# Notes on strontium-doped crystals that contain oxygen: change in volume per atom and maximum gap near the Fermi level

This table gives the change in volume per atom and maximum gap near the Fermi level of 10 strontium-doped crystals that contain oxygen. The values are results of calculations with PBEsol in Quantum ESPRESSO.

```json
[
  {"crystal": "BaAlBO3F2", "crystal structure": "P-62c", "defect": "Sr-doped, cell of 48 atoms", "change in volume (%)": -1.44, "max. gap near the Fermi level (eV)": 6.209},
  {"crystal": "Ba4Ta2O9", "crystal structure": "P6_3/m", "defect": "Sr-doped, cell of 30 atoms", "change in volume (%)": -3.51, "max. gap near the Fermi level (eV)": 4.194},
  {"crystal": "LaAlO3", "crystal structure": "R-3c", "defect": "Sr-doped, cell of 40 atoms", "change in volume (%)": -0.07, "max. gap near the Fermi level (eV)": 3.983},
  {"crystal": "Ba2ZrHfO6", "crystal structure": "Fm-3m", "defect": "Sr-doped, cell of 40 atoms", "change in volume (%)": -0.50, "max. gap near the Fermi level (eV)": 3.362},
  {"crystal": "BaZrO3", "crystal structure": "cubic perovskite", "defect": "Sr-doped, cell of 40 atoms", "change in volume (%)": -0.48, "max. gap near the Fermi level (eV)": 3.178},
  {"crystal": "YNbO4", "crystal structure": "P2_1", "defect": "Sr-doped, cell of 24 atoms", "change in volume (%)": 2.12, "max. gap near the Fermi level (eV)": 2.470},
  {"crystal": "BaO2", "crystal structure": "I4/mmm", "defect": "Sr-doped, cell of 24 atoms", "change in volume (%)": -1.86, "max. gap near the Fermi level (eV)": 2.143},
  {"crystal": "PbTiO3", "crystal structure": "P4mm", "defect": "Sr-doped, cell of 40 atoms", "change in volume (%)": -1.57, "max. gap near the Fermi level (eV)": 1.655},
  {"crystal": "InGaZnO4", "crystal structure": "R3m", "defect": "Sr-doped, cell of 28 atoms", "change in volume (%)": 2.77, "max. gap near the Fermi level (eV)": 1.433},
  {"crystal": "LaCrO3", "crystal structure": "R-3c", "defect": "Sr-doped, cell of 40 atoms", "change in volume (%)": -0.69, "max. gap near the Fermi level (eV)": 1.248}
]
```

Here the maximum gap near the Fermi level does not follow the change in volume per atom in any clear way. The 5 crystals that contain barium have a mean maximum gap near the Fermi level of 3.817 eV. For the others, the mean is 2.158 eV.